## Calculated work function and energy above the bulk for sheets that contain platinum

Let's look at 8 sheets that contain platinum. We use GPAW 26.7.0 with PBE+D3(BJ) to calculate their work function and energy above the bulk, and the table sums them up.

| crystal | form | work function (eV) | energy above the bulk (J/m²) |
|---|---|---|---|
| VPt3Se8 | 2 layers | 5.196 | 0.7 |
| VPt2Se6 | single layer | 5.171 | 0.7 |
| PtSe2 | 5 layers | 4.792 | 0.7 |
| Pt2Se3S | 2 layers | 4.633 | 0.7 |
| PtTe | single layer | 4.599 | 1.0 |
| VPtTe2Se2 | 2 layers | 4.589 | 0.7 |
| HfTaPtSe6 | single layer | 4.579 | 0.5 |
| Pt3Te2 | 4 layers | 3.778 | 0.8 |

Knowing the energy above the bulk of a crystal here tells us little about its work function.